## Point defects in crystals that contain vanadium and their density of states near the Fermi level and maximum shift of a host atom

What follows is a table of 8 point defects in crystals that contain vanadium with their density of states near the Fermi level and maximum shift of a host atom. None of the values is measured. All were calculated at the PBEsol level using Quantum ESPRESSO 7.5.

| crystal | crystal structure | defect | DOS within 0.4 eV of the Fermi level (states/eV per atom) | max. shift of a host atom (Å) |
|---|---|---|---|---|
| HfTiVN3 | P3m1 | Hf vacancy, cell of 23 atoms | 0.39 | 0.195 |
| VW2N3 | P-6m2 | N vacancy (next to 6 W), cell of 23 atoms | 0.38 | 0.038 |
| V3Si | Pm-3n | Si-on-V antisite, cell of 32 atoms | 0.97 | 0.084 |
| ZrV | CsCl type | Zr-on-V antisite, cell of 32 atoms | 1.37 | 0.080 |
| NbVC2 | R-3m | O interstitial, cell of 29 atoms | 0.41 | 0.330 |
| V13Ni3 | P4/mmm | Ni vacancy (site 1 of 3), cell of 31 atoms | 1.18 | 0.115 |
| V4C3N | Pm-3m | C vacancy, cell of 31 atoms | 0.61 | 0.123 |
| VO2 | P4_2/mnm | O vacancy, cell of 23 atoms | 0.57 | 0.385 |

No crystal in the table exceeds the O vacancy in VO2 in maximum shift of a host atom, which reaches 0.385 Å there, and none falls below the N vacancy in VW2N3, at 0.038 Å. If we set the maximum shift of a host atom against the density of states near the Fermi level, no clear pattern emerges for these crystals.